We calculated the Poisson's ratio, elastic constant C12 and density of 15 crystals that contain bismuth with PET-OMAD-S, running UPET 0.3.1, and the values are set out in the table below. It should be kept in mind that some of these crystals existed only on paper, and calculations of this kind did not establish whether each could be made.

```
crystal     structure  Poisson's ratio  C12 (GPa)  density (g/cm³)
BiPO4          I4_1/a             0.38        138             7.18
ScAl2BiN4        R-3m             0.26        131             6.93
CoBi        NiAs type             0.29         87            12.37
Nb2BiSbS4       P-3m1             0.37         62             6.45
Al2GaBiAs2       P3m1             0.29         37             5.21
Zn2SiSnBi4        I-4             0.32         35             7.22
Ga4CdBi4S         R3m             0.33         31             6.91
Bi4Se3           R-3m             0.32         29             8.61
ZnInBiTe          R3m             0.31         27             6.50
Li3Bi           Fm-3m             0.22         23             5.19
AlIn2Bi2P       I-4m2             0.31         23             6.23
Cs2AgBiBr6      Fm-3m             0.34         16             5.04
BiF3        ReO3 type             0.35         12             4.78
Li3Bi        P6_3/mmc             0.18         12             4.63
KCdBi          P4/nmm             0.26         12             6.08
```

As a tendency, the elastic constant C12 increased along with the density across the table. One exception was Bi4Se3: its density was higher than that of Nb2BiSbS4 (8.61 g/cm³ against 6.45 g/cm³), yet its elastic constant C12, 29 GPa, was lower than the 62 GPa of Nb2BiSbS4.